Calculated effective electron mass and minimum direct gap for crystals of four elements

The table lists effective electron mass and minimum direct gap for 11 crystals of four elements, calculated with LDA in SIESTA. Before these calculations, the structures were relaxed with PBEsol. The column for mean atomic mass is taken from the formula, not from the calculations.

```
crystal              electron mass (mₑ)  mean atomic mass (u)  minimum direct gap (eV)
Cs2Pb2Br3Cl3 (Pmmm)                 0.2                 102.6                      1.4
Li2NbBiO6 (R3)                      0.6                  41.2                      1.6
Sc2ZnSiO6 (P2_1/c)                  2.1                  27.9                      4.3
Sr2TiPbO6 (I4/m)                    0.4                  52.6                      1.6
Ba2ZrTiO6 (Pmm2)                    0.7                  51.0                      2.7
ScInC3N6 (R3c)                      1.0                  25.4                      2.6
ScGaCu2O4 (P312)                    0.6                  38.2                      1.7
Sr2ZrHfO6 (Amm2)                    0.6                  54.1                      3.7
Sr2ScVO6 (I4/m)                     0.8                  36.7                      1.4
BaSc2HfO6 (P4/mmm)                  0.6                  50.2                      1.5
TaNbAg2O6 (R3)                      0.6                  58.6                      1.7
```

In most pairs, the crystal with the larger effective electron mass has the lower mean atomic mass. The tendency does not hold for Ba2ZrTiO6 and ScGaCu2O4. The effective electron mass of Ba2ZrTiO6 is larger, at 0.7 mₑ against 0.6 mₑ, but its mean atomic mass is higher: 51.0 u against 38.2 u. TaNbAg2O6 and Sr2TiPbO6 also go against the tendency. The effective electron mass of TaNbAg2O6 is larger, at 0.6 mₑ compared with 0.4 mₑ for Sr2TiPbO6, but its mean atomic mass is higher, with 58.6 u against 52.6 u. Of all entries, Sc2ZnSiO6 has the largest effective electron mass (2.1 mₑ) and Cs2Pb2Br3Cl3 the smallest effective electron mass (0.2 mₑ).